Calculations with PBE in VASP 6.6.1 gave the mean nearest-neighbour distance, band gap and ionisation energy listed here for 12 films that contain magnesium.

```
crystal,crystal structure,film,mean nearest-neighbour distance (Å),band gap (eV),ionisation energy (eV)
MgBe3O4(010),Cm,4.3 Å,1.61,3.562,5.74
MgZnSeS(11-20),P3m1,8.1 Å,2.38,2.591,6.16
MgZn2SeS2(11-20),P3m1,7.9 Å,2.35,2.451,6.09
MgZnSe2(10-10),P6_3mc,3.6 Å,2.43,2.444,5.96
Mg3ZnO4(110),P4/mmm,10.7 Å,2.12,2.355,4.86
Mg4TeSe3(11-20),R3m,10.8 Å,2.58,2.162,5.67
MgTe(10-10),P6_422,10.3 Å,2.77,1.903,5.60
Mg2CdO3(010),Immm,4.5 Å,2.17,1.661,5.07
MgHg2SeS2(11-20),P3m1,6.4 Å,2.49,1.315,5.75
Mg4ZnS5(100),C2/m,15.9 Å,2.46,1.287,5.00
MgHg2Te2Se(100),I-4m2,6.9 Å,2.74,0.815,5.20
MgTe2(111),Pa-3,12.3 Å,2.83,0.732,5.58
```

The mean nearest-neighbour distance is largest for MgTe2(111) (2.83 Å) and smallest for MgBe3O4(010) (1.61 Å). A larger mean nearest-neighbour distance is, as a rule, accompanied by a smaller band gap. MgZnSeS(11-20) departs from this pattern relative to Mg3ZnO4(110). Its mean nearest-neighbour distance is larger, 2.38 Å against 2.12 Å, while its band gap is larger, 2.591 eV against 2.355 eV. Although their mean nearest-neighbour distances are close (2.43 Å for MgZnSe2(10-10), 2.46 Å for Mg4ZnS5(100)), the band gap of MgZnSe2(10-10) is 2.444 eV and that of Mg4ZnS5(100) is 1.287 eV.